We ran PBEsol calculations in GPAW 26.7.0 for 9 films that contain hydrogen. The table shows the resulting band gap, electron affinity and ionisation energy.

| crystal | crystal structure | film | band gap (eV) | electron affinity (eV) | ionisation energy (eV) |
|---|---|---|---|---|---|
| NaH(001) | rock salt | 21.5 Å | 3.252 | 0.89 | 4.146 |
| Rb4HCl3(110) | P4/mmm | 9.7 Å | 2.916 | 0.95 | 3.861 |
| Sr2MgH6(10-10) | P-3m1 | 14.1 Å | 1.624 | 1.18 | 2.801 |
| BaHCl(100) | P4/nmm | 10.9 Å | 3.299 | 1.27 | 4.571 |
| NaLi2H3(10-10) | P-3m1 | 7.9 Å | 2.105 | 1.39 | 3.493 |
| Na2HCl(11-20) | – | 7 Å, Cl at the surface | 3.326 | 1.46 | 4.781 |
| KHS(010) | P2_1/m | 12.2 Å | 3.139 | 1.77 | 4.913 |
| H4BrN(110) | P-43m | 8.4 Å | 3.766 | 1.81 | 5.571 |
| Cs3H3Cl2F4(100) | – | 9 Å, Cl at the surface | 4.890 | 2.03 | 6.916 |

Across the table, the ionisation energy ranges from 2.801 eV for Sr2MgH6(10-10) to 6.916 eV for Cs3H3Cl2F4(100). In most cases, the crystal with the higher ionisation energy also has the larger band gap. Compare KHS(010) and BaHCl(100). KHS(010) has a higher ionisation energy (4.913 eV, against 4.571 eV for BaHCl(100)), but a smaller band gap (3.139 eV, against 3.299 eV).